The table lists the degree of spin polarisation near the Fermi level, formation energy and maximum atomic spin moment of 10 crystals that contain ruthenium, calculated with LDA in the unnamed plane-wave code.

| crystal | structure | degree of spin polarisation (%) | formation energy (eV/atom) | max. spin moment of an atom (μB) |
|---|---|---|---|---|
| Mn2CoRu | Pmmm | 5 | 0.279 | 1.70 |
| MnRuGe | P6_3/mmc | 2 | -0.070 | 2.45 |
| BaRu2PbO6 | Imm2 | 1 | -1.681 | 0.57 |
| Sr2RuPbO6 | P4/mmm | 32 | -1.951 | 1.08 |
| BaCaRu2O6 | Imm2 | 10 | -2.113 | 0.29 |
| BaSrRu2O6 | Imm2 | 3 | -2.131 | 0.58 |
| Y2MnRuO6 | Fm-3m | 35 | -2.403 | 2.13 |
| La2CoRuO6 | Fm-3m | 52 | -2.442 | 1.48 |
| Sr2CaRuO6 | I4/m | 52 | -2.531 | 0.87 |
| La2MnRuO6 | Fm-3m | 18 | -2.627 | 2.21 |

In most cases, the higher the degree of spin polarisation near the Fermi level, the lower the formation energy. The trend does not hold for Mn2CoRu and BaRu2PbO6, among others: Mn2CoRu has the higher degree of spin polarisation near the Fermi level of the two (5 % against 1 %) but a higher formation energy (0.279 eV/atom against -1.681 eV/atom). Grouping the crystals by whether they contain barium gives a mean degree of spin polarisation near the Fermi level of 5 % for the 3 that do and 28 % for the others.